## Crystals that contain tin: band gaps

Using GPAW with PW91, we calculated the band gaps of 12 crystals that contain tin. The table summarises these values. The crystal structures used here had been relaxed beforehand with PBE. The mean atomic mass is not a calculated result. It follows directly from the chemical formula. Band gaps calculated with PW91 are usually smaller than measured ones.

```
crystal	mean atomic mass (u)	band gap (eV)
HfSi2SnO8 (P-1)	40	2.59
Mo3GeSnC3 (P3m1)	64	0.00
ZrTiSn2O6 (R3m)	47	2.15
GeSn2Te2Se (P2_1/m)	107	0.28
Sn2SeS3 (R-3m)	69	0.75
Si2SnO6 (C2)	30	3.26
SnSiO4 (P2)	35	2.67
MgSnO2 (P2_1/m)	44	1.99
SnS2 (Fd-3m)	61	1.19
Cs2SnPbICl5 (Pmmm)	90	1.20
AuSn4 (Ccce)	134	0.00
GeSnSb2Te2Se3 (Cm)	103	0.00
```

The 5 crystals that contain oxygen have a mean band gap of 2.53 eV, while the others have a mean of 0.49 eV. There is a general tendency for the band gap to be smaller in crystals whose mean atomic mass is higher. Not every pair follows this. Although GeSn2Te2Se has a higher mean atomic mass than Mo3GeSnC3 (107 u against 64 u), its band gap is larger (0.28 eV against 0.00 eV).